**Table of gap between filled and empty levels and distance to the site's neighbours for point defects in crystals that contain chlorine**

This table holds the gap between filled and empty levels and distance to the site's neighbours of 9 point defects in crystals that contain chlorine. The numbers come from r2SCAN calculations run in VASP 6.6.1.

```
crystal      crystal structure                      defect  gap between filled and empty levels (eV)  mean distance to neighbours (Å)
K2PtCl4                 P4/mmm  Pd-doped, cell of 28 atoms                                      1.67                           2.3185
Mg4AsBr3Cl2              P-62m                      25% Cu                                      0.00                           2.5603
Rb2SnCl6                 Fm-3m  Bi-doped, cell of 36 atoms                                      0.32                           2.5985
CdHClO                  P6_3mc   S-doped, cell of 32 atoms                                      0.00                           2.7163
BaCl2                 fluorite  Na-doped, cell of 24 atoms                                      0.00                           3.1263
KCl                  CsCl type   S-doped, cell of 32 atoms                                      0.00                           3.2949
Cs2SnCl6                 Fm-3m                    12.5% Ba                                      0.00                           3.4843
YBi2ClO4                P4/mmm  Br-doped, cell of 32 atoms                                      1.80                           3.6130
LaClO                   P4/nmm  Te-doped, cell of 24 atoms                                      0.00                           3.6278
```

The gap between filled and empty levels does not tell you much about the distance to the site's neighbours here. We see no clear trend. Pd-doped K2PtCl4 has the smallest distance to the site's neighbours of all entries. Te-doped LaClO has the largest distance to the site's neighbours.